# The surface energy and work function of films that contain boron

Here are 7 films that contain boron, each with its surface energy and work function as calculated using PBEsol in VASP.

```
crystal,crystal structure,film,surface energy (J/m²),work function (eV)
NiB(100),Cmcm,5.8 Å,2.7,5.2
InBAsP(11-20),P3m1,5.6 Å,0.4,5.0
CrB(001),Cmcm,11.6 Å,4.3,4.8
Be2B(111),antifluorite,10.6 Å,2.0,4.6
HfB2(11-20),P6/mmm,9.4 Å,4.0,4.4
CeB6(111),Pm-3m,4.7 Å,1.9,4.1
ScB2(11-20),P6/mmm,10.9 Å,3.2,3.7
```

The surface energy and the work function show no clear relation to each other here. For work function, NiB(100) sits at the upper end of the table with 5.2 eV and ScB2(11-20) at the lower end with 3.7 eV.